### Notes on degree of spin polarisation near the Fermi level, net spin moment per atom and density of states near the Fermi level in crystals of space group P4/mmm

Calculated degree of spin polarisation near the Fermi level, net spin moment per atom and density of states near the Fermi level for 8 crystals of space group P4/mmm (LDA, FLEUR MaX-R8.1). Structures were relaxed beforehand with PBE.

\begin{tabular}{lrrr}
\hline
crystal & degree of spin polarisation (\%) & net moment per atom (μB) & DOS within 0.2 eV of the Fermi level (states/eV per atom) \\
\hline
NaGdGa6 & 9.5 & 0.88 & 0.53 \\
Mn6GeSn & 28.2 & 1.38 & 1.28 \\
MnAl2Ni & 29.5 & 0.51 & 0.49 \\
MnAl & 37.6 & 1.11 & 0.60 \\
Co6SiGe & 37.8 & 0.34 & 1.63 \\
Mn2ZnCdO4 & 49.1 & 1.22 & 0.22 \\
Mn2NiAu & 58.1 & 2.03 & 0.78 \\
Co7Cu & 70.5 & 1.38 & 1.20 \\
\hline
\end{tabular}

Range of density of states near the Fermi level: from 0.22 states/eV per atom for Mn2ZnCdO4 up to 1.63 states/eV per atom for Co6SiGe. Sorting by density of states near the Fermi level does not put the degree of spin polarisation near the Fermi level in any recognisable order. Mean density of states near the Fermi level: 0.67 states/eV per atom for the 5 crystals that contain manganese, 1.12 states/eV per atom for the rest.